## Density and lattice parameter a of crystals of the CsCl type that contain gold: calculated values

Listed below are the density and lattice parameter a of 9 crystals of the CsCl type that contain gold. All values were calculated at the PET-OMat-S level, with UPET used throughout.

| crystal | density (g/cm³) | a (Å) |
|---|---|---|
| LuAu | 14.1 | 3.5258 |
| TmAu | 13.6 | 3.5520 |
| AuPd | 15.1 | 3.2162 |
| AgAu | 14.1 | 3.2998 |
| MgAu | 10.2 | 3.3045 |
| YAu | 10.1 | 3.6037 |
| CsAu | 6.5 | 4.3738 |
| ZrAu | 11.9 | 3.4301 |
| HfAu | 15.9 | 3.3948 |

Among the crystals listed, the lattice parameter a is largest for CsAu, at 4.3738 Å, and smallest for AuPd, at 3.2162 Å. The density and the lattice parameter a are found to change in opposite directions in most cases.

LuAu goes against this: its density is higher than that of MgAu (14.1 g/cm³ against 10.2 g/cm³), yet its lattice parameter a is larger (3.5258 Å against 3.3045 Å). A further exception is observed for HfAu and AgAu: the density of HfAu is higher (15.9 g/cm³ against 14.1 g/cm³), but its lattice parameter a is larger than that of AgAu (3.3948 Å against 3.2998 Å).